This table covers 8 crystals that contain tellurium. It shows band gaps. These were computed with HSE06+D3(BJ), using VASP 6.6.1. Geometry: relaxed with rVV10 before the calculations shown here. The mean atomic mass is not a calculated result. It follows from the formula.

```
crystal,band gap (eV),mean atomic mass (u)
GaTe (Cm),0.721,98.66
Ga4TeSe3 (Pm),1.075,80.43
Ga2TeSe (Pm),0.948,86.50
Te4H6C13 (P-1),1.852,29.24
AsPTe3 (C2/m),0.280,97.74
As3PTe6 (Cm),0.298,102.13
Ga4Te3Se (Pm),0.779,92.58
As2Te3 (R-3m),0.351,106.53
```

The largest band gap in the table belongs to Te4H6C13. The smallest belongs to AsPTe3. Crystals with a larger band gap mostly have a lower mean atomic mass. As2Te3 and AsPTe3 are one exception. The band gap of As2Te3 is larger (0.351 eV against 0.280 eV). But its mean atomic mass is higher (106.53 u against 97.74 u). 3 crystals here contain arsenic. Their mean band gap is 0.310 eV. For the others, it is 1.075 eV.